### Calculated values of density of states near the Fermi level, substitution energy and distance to the site's neighbours: zinc-doped crystals that contain tin

Calculated density of states near the Fermi level, substitution energy and distance to the site's neighbours are given below for 7 zinc-doped crystals that contain tin. All values were obtained with PBEsol using the unnamed plane-wave code.

```
crystal	crystal structure	defect	DOS within 0.4 eV of the Fermi level (states/eV per atom)	substitution energy (eV)	mean distance to neighbours (Å)
AuSn	NiAs type	Zn-doped, cell of 32 atoms	0.3	0.33	2.8134
NiCuPd4Sn2	Pmmm	Zn-doped, cell of 32 atoms	0.4	0.29	2.7446
La3Co4Sn13	Pm-3n	Zn-doped, cell of 40 atoms	0.4	0.29	3.2171
Ni3Cu3Sn2	Pmm2	Zn-doped, cell of 32 atoms	0.5	0.07	2.6747
Ga3Sn	Cm	Zn-doped, cell of 32 atoms	0.3	0.04	2.7287
Cu3Sn	P6_3/mmc	Zn-doped, cell of 24 atoms	0.3	0.02	2.6222
Ni2CuAu3Sn2	Amm2	Zn-doped, cell of 32 atoms	0.5	-0.36	2.6703
```

As a rule, though not always, a higher substitution energy comes with a larger distance to the site's neighbours. The tendency does not hold for Zn-doped AuSn and Zn-doped La3Co4Sn13. Although Zn-doped AuSn has a higher substitution energy (0.33 eV, against 0.29 eV for Zn-doped La3Co4Sn13), its distance to the site's neighbours of 2.8134 Å is smaller than the 3.2171 Å of Zn-doped La3Co4Sn13. Zn-doped AuSn has the highest substitution energy in the table, at 0.33 eV, while Zn-doped Ni2CuAu3Sn2 has the lowest, at -0.36 eV. The 4 crystals that contain copper have a mean substitution energy of 0.01 eV. For the remainder the mean is 0.22 eV. Only neutral defects are considered, and the pure elements serve as the source and sink of atoms for their energies.